## Formation energy, bulk modulus and shear modulus of crystals that contain antimony

The table covers 9 crystals that contain antimony. Each row gives formation energy, bulk modulus and shear modulus as calculated with MACE-MPA-0+D3(BJ), using MACE 0.3.16.

```
crystal        structure  formation energy (eV/atom)  bulk modulus (GPa)  shear modulus (GPa)
Sb2SeS2             Pnma                       -0.35                  30                   14
NaLi2Sb           P6_3mc                       -0.55                  32                   20
Bi2Sb2Te3Se3        C2/m                       -0.28                  33                   16
Bi4Sb4TeSe5S6         Pm                       -0.38                  34                   16
AuSbO4              C2/c                       -0.86                  36                   19
GaIn4Sb3As2           Cm                       -0.10                  49                   19
Ga2In2Sb3As           Cm                       -0.11                  50                   22
Al2GaInSb4          Pmm2                       -0.08                  54                   23
La4Pt4Bi3Sb        P-43m                       -1.05                  94                   34
```

- Sb2SeS2 has the lowest bulk modulus, 30 GPa, and La4Pt4Bi3Sb the highest, 94 GPa.
- Crystals with a higher shear modulus mostly have a higher bulk modulus as well, though not without exception.
- Compare NaLi2Sb with Bi4Sb4TeSe5S6. The shear modulus is 20 GPa for NaLi2Sb and 16 GPa for Bi4Sb4TeSe5S6. The bulk modulus is 32 GPa and 34 GPa. So NaLi2Sb has the higher shear modulus and yet the lower bulk modulus.
- The mean bulk modulus is 32 GPa among the crystals that contain selenium (there are 3) and 52 GPa among the others.